Listed below are 9 crystals of space group Cm that contain nitrogen together with their density, density of states near the Fermi level and mean nearest-neighbour distance. These values were obtained from PBE calculations in the unnamed plane-wave code. It should be kept in mind that the mean atomic mass follows from the composition and was not calculated.

| crystal | density (g/cm³) | DOS within 0.2 eV of the Fermi level (states/eV per atom) | mean atomic mass (u) | mean nearest-neighbour distance (Å) |
|---|---|---|---|---|
| AlWMo2N4 | 7.6 | 0.4 | 57 | 1.94 |
| Al2Ga2AsN3 | 4.7 | 0.1 | 39 | 2.01 |
| NbVRu2N4 | 8.3 | 0.5 | 50 | 2.06 |
| Ta2RuCN2 | 11.9 | 0.3 | 84 | 2.06 |
| AlGa3AsPN2 | 4.8 | 0.0 | 46 | 2.09 |
| Ga3SbAsPN2 | 5.3 | 0.1 | 58 | 2.14 |
| Ta5NbN3 | 14.2 | 0.4 | 116 | 2.16 |
| AlGaIn3Sb3N2 | 5.8 | 0.2 | 83 | 2.28 |
| Zr4HfC2N3 | 8.1 | 0.3 | 61 | 2.30 |

As a rule, though not without exceptions, the crystals with the higher density are also those with the higher density of states near the Fermi level. The tendency is not followed by Ta2RuCN2 and AlWMo2N4. Here Ta2RuCN2 has the higher density, 11.9 g/cm³ compared with 7.6 g/cm³, while its density of states near the Fermi level of 0.3 states/eV per atom is lower than the value of 0.4 states/eV per atom for AlWMo2N4. The 3 crystals that contain arsenic have a mean density of states near the Fermi level of 0.1 states/eV per atom, compared with 0.3 states/eV per atom for the remaining crystals.